**Table: density and mean nearest-neighbour distance of crystals of three elements**

Below are 9 crystals of three elements. Their density and mean nearest-neighbour distance come from calculations with PET-OMAD-S, run in UPET. Unlike the other columns, the mean atomic mass was not computed. It is simply read off from the formula.

```
crystal	structure	density (g/cm³)	mean atomic mass (u)	mean nearest-neighbour distance (Å)
In2BiSb	Pmm2	8.200	140.1	3.0407
Na6ZnSn2	C2/m	2.929	49.0	2.9567
K3Na5S4	P-43m	1.855	30.0	2.9340
NaSbSe2	R-3m	4.946	75.7	2.9085
Al7GaAs8	C2/m	4.904	53.6	2.6178
FeTeSe	Pmn2_1	7.965	87.5	2.4074
NbSi2B	R3m	4.922	40.0	2.2635
HfSn3O8	P-42m	8.127	55.2	2.0268
WTeO6	P4/mbm	6.167	50.9	1.9266
```

The density does not follow the mean nearest-neighbour distance in any obvious way. Neither one rises or falls with the other across the table. The mean nearest-neighbour distance is largest for In2BiSb (3.0407 Å) and smallest for WTeO6 (1.9266 Å).